Crystals that contain sulfur: effective hole mass, volume per atom and band gap

What follows is a table of 7 crystals that contain sulfur together with their effective hole mass, volume per atom and band gap. The values are not measured but calculated, using r2SCAN as implemented in VASP.

| crystal | structure | hole mass (mₑ) | volume per atom (Å³) | band gap (eV) |
|---|---|---|---|---|
| CsLi3S2 | P-3m1 | 2.5 | 32.31 | 3.082 |
| Na2GaInS4 | I-4 | 0.7 | 24.56 | 2.858 |
| K2Y2S3O | Pm | 0.7 | 23.96 | 2.747 |
| ZrHf3Sn4S16 | P2/m | 0.7 | 23.58 | 0.735 |
| Zn4TeSeS2 | Cm | 0.4 | 22.47 | 1.434 |
| LuScS3 | Pnma | 0.6 | 21.42 | 1.976 |
| AlIn3S6 | R3 | 0.7 | 20.92 | 1.506 |

Among these crystals the volume per atom is largest for CsLi3S2, at 32.31 Å³, and smallest for AlIn3S6, at 20.92 Å³. The volume per atom and the band gap tend to go together: where the volume per atom is larger, the band gap is mostly larger as well. The tendency does not hold everywhere. Compared with LuScS3, ZrHf3Sn4S16 has the larger volume per atom (23.58 Å³ against 21.42 Å³) but a band gap that is smaller, 0.735 eV against 1.976 eV.